Computed density of states near the Fermi level, distance to the site's neighbours and change in volume per atom for point defects in crystals that contain ruthenium

Below are density of states near the Fermi level, distance to the site's neighbours and change in volume per atom of 11 point defects in crystals that contain ruthenium, calculated with PBEsol using the unnamed code.

```
crystal	crystal structure	defect	DOS within 0.4 eV of the Fermi level (states/eV per atom)	mean distance to neighbours (Å)	change in volume (%)
Ti4AlRu5	P4/mmm	25% Hf	0.302	2.88	3.532
TiRu	CsCl type	Fe-doped, cell of 32 atoms	0.308	2.61	-0.662
Al5Cu3Ru2	C2/m	10% Ge	0.308	2.74	0.258
Al3Rh2Ru	P4/mmm	Zn-doped, cell of 24 atoms	0.356	2.58	-0.031
ThRu2B2	Fddd	12.5% Fe	0.388	2.00	-1.845
BaRu2As2	I4/mmm	10% Si	0.388	2.34	-0.697
Co3Ru2Si5	P4/mmm	Ga-doped, cell of 40 atoms	0.466	2.66	1.919
SrRuO3	Imma	N-doped, cell of 30 atoms	0.483	1.79	0.017
Mn2PtRuP2	Pmn2_1	25% Co	0.513	2.29	-0.867
AlRu	CsCl type	Mg-doped, cell of 64 atoms	0.733	2.70	0.673
Ru	hcp	4.17% Ag	0.864	2.71	0.881
```

A larger distance to the site's neighbours usually goes with a larger change in volume per atom. One exception is Al5Cu3Ru2 with 10% Ge. Its distance to the site's neighbours is larger than that of Ga-doped Co3Ru2Si5 (2.74 Å vs 2.66 Å), but its change in volume per atom is smaller (0.258 % vs 1.919 %).

At 2.88 Å, the distance to the site's neighbours of Ti4AlRu5 with 25% Hf is the largest here. The distance to the site's neighbours of N-doped SrRuO3, 1.79 Å, is the smallest. Split the table: the 4 crystals that contain aluminium average 2.73 Å in distance to the site's neighbours, the others 2.34 Å.